We use CP2K with LDA to calculate the formation energy, band gap and volume per atom of 6 crystals of space group Amm2 that contain tin. The table shows the results.

| crystal | formation energy (eV/atom) | band gap (eV) | volume per atom (Å³) |
|---|---|---|---|
| Si5Sn3 | 0.14 | 0.000 | 24.0 |
| Si5Ge2Sn | 0.07 | 0.188 | 21.6 |
| Mg6SnP | −0.05 | 0.000 | 21.6 |
| ZrSn2Pb3O9 | −1.95 | 2.446 | 13.6 |
| In4SiSnO10 | −1.94 | 1.253 | 13.0 |
| Al4SiSnO10 | −2.95 | 3.912 | 9.9 |

The formation energy and the volume per atom mostly rise together: a higher formation energy usually comes with a larger volume per atom. In4SiSnO10 does not follow this trend. Its formation energy is higher than that of ZrSn2Pb3O9 (−1.94 eV/atom against −1.95 eV/atom), but its volume per atom is smaller (13.0 Å³ against 13.6 Å³). Of all the crystals here, Si5Sn3 shows the highest formation energy, at 0.14 eV/atom, while Al4SiSnO10 shows the lowest formation energy, at −2.95 eV/atom.

The band gaps here come from LDA, which usually underestimates them relative to measurement.